## A table of bulk modulus, formation energy and minimum optical phonon frequency for crystals that contain ytterbium

Let me start with what is in the table: 6 crystals that contain ytterbium and their bulk modulus, formation energy and minimum optical phonon frequency, each value from a SevenNet 0.13.0 calculation with SevenNet-0.

```
crystal     structure  bulk modulus (GPa)  formation energy (eV/atom)  min. optical phonon at Γ (cm⁻¹)
CaYbMg4Bi4       C2/m                28.0                      -0.531                            27.31
SrYbMg4Bi4       C2/m                29.0                      -0.550                            25.50
BaYbMg4Bi4       C2/m                29.4                      -0.569                            25.65
YbYAl2O6        P-3m1               145.0                      -2.974                            73.21
LiYbRhSb        F-43m                86.4                      -0.766                            87.84
YbPbTe2          R-3m                32.5                      -1.027                            41.72
```

Of all the crystals here, LiYbRhSb gives the highest minimum optical phonon frequency, 87.84 cm⁻¹, and SrYbMg4Bi4 the lowest minimum optical phonon frequency, 25.50 cm⁻¹. There's a trend here: go to a higher bulk modulus and the minimum optical phonon frequency tends to be higher too. One exception is SrYbMg4Bi4 against CaYbMg4Bi4: SrYbMg4Bi4 has the higher bulk modulus (29.0 GPa against 28.0 GPa), yet its minimum optical phonon frequency is lower, 25.50 cm⁻¹ against 27.31 cm⁻¹.

Whether all of these crystals can be made is not something these calculations show, and some are known only on paper.